## Crystals with the wurtzite structure: lattice parameter c and mean nearest-neighbour distance

Calculated values of lattice parameter c and mean nearest-neighbour distance for 10 crystals with the wurtzite structure follow. All runs used RPBE+D3 in GPAW 26.7.0.

```
crystal   c (Å)  mean nearest-neighbour distance (Å)
ZnO      5.3067                                 2.01
GaP      6.4194                                 2.39
ZnSe     6.5702                                 2.46
AlAs     6.6226                                 2.47
GaAs     6.6682                                 2.48
InP      6.8724                                 2.57
ZnTe     7.1014                                 2.65
CdTe     7.5761                                 2.84
InSb     7.6298                                 2.85
HgTe     7.6455                                 2.86
```

The order by mean nearest-neighbour distance and the order by lattice parameter c are identical, without exception. HgTe has the largest mean nearest-neighbour distance in the table (2.86 Å), and ZnO has the smallest (2.01 Å).